**Computed bulk modulus, elastic constant C11, Debye temperature and shear modulus for crystals of space group P-3m1**

For 13 crystals of space group P-3m1, the bulk modulus, elastic constant C11, Debye temperature and shear modulus given below were calculated at the PET-MAD-S 1.6 level using UPET.

```json
[
  {"crystal": "Pd2Pb3", "bulk modulus (GPa)": 66.88, "C11 (GPa)": 82.82, "elastic Debye temperature (K)": 123.52, "shear modulus (GPa)": 13},
  {"crystal": "ZnSn2Te3", "bulk modulus (GPa)": 43.29, "C11 (GPa)": 59.23, "elastic Debye temperature (K)": 168.34, "shear modulus (GPa)": 16},
  {"crystal": "LiSbTe2", "bulk modulus (GPa)": 29.67, "C11 (GPa)": 54.91, "elastic Debye temperature (K)": 188.87, "shear modulus (GPa)": 17},
  {"crystal": "Pb3SeS2", "bulk modulus (GPa)": 53.28, "C11 (GPa)": 86.32, "elastic Debye temperature (K)": 200.76, "shear modulus (GPa)": 26},
  {"crystal": "Cd2PbSe3", "bulk modulus (GPa)": 59.34, "C11 (GPa)": 92.34, "elastic Debye temperature (K)": 216.43, "shear modulus (GPa)": 27},
  {"crystal": "GeSn2S3", "bulk modulus (GPa)": 56.38, "C11 (GPa)": 94.80, "elastic Debye temperature (K)": 298.01, "shear modulus (GPa)": 32},
  {"crystal": "Ge3Se2S", "bulk modulus (GPa)": 57.33, "C11 (GPa)": 103.47, "elastic Debye temperature (K)": 311.78, "shear modulus (GPa)": 36},
  {"crystal": "SiGe5", "bulk modulus (GPa)": 67.14, "C11 (GPa)": 126.22, "elastic Debye temperature (K)": 336.49, "shear modulus (GPa)": 40},
  {"crystal": "AlCu2Pt", "bulk modulus (GPa)": 150.22, "C11 (GPa)": 238.77, "elastic Debye temperature (K)": 347.08, "shear modulus (GPa)": 66},
  {"crystal": "KTiS2", "bulk modulus (GPa)": 61.06, "C11 (GPa)": 107.30, "elastic Debye temperature (K)": 419.02, "shear modulus (GPa)": 37},
  {"crystal": "Hf6CN5", "bulk modulus (GPa)": 225.65, "C11 (GPa)": 403.93, "elastic Debye temperature (K)": 467.44, "shear modulus (GPa)": 140},
  {"crystal": "Ga2InN3", "bulk modulus (GPa)": 223.55, "C11 (GPa)": 413.03, "elastic Debye temperature (K)": 587.25, "shear modulus (GPa)": 118},
  {"crystal": "WMo2N3", "bulk modulus (GPa)": 308.16, "C11 (GPa)": 474.97, "elastic Debye temperature (K)": 600.01, "shear modulus (GPa)": 177}
]
```

As a rule, though not without exception, the crystals with a higher shear modulus also show a higher elastic constant C11. The tendency does not hold for LiSbTe2 and Pd2Pb3. Although LiSbTe2 has a higher shear modulus (17 GPa, against 13 GPa for Pd2Pb3), its elastic constant C11 of 54.91 GPa is lower than the 82.82 GPa of Pd2Pb3. A mean elastic constant C11 of 430.64 GPa is found for the 3 entries that contain nitrogen, as against 104.62 GPa for the others. The highest elastic constant C11 in the table belongs to WMo2N3 (474.97 GPa). The lowest belongs to LiSbTe2 (54.91 GPa).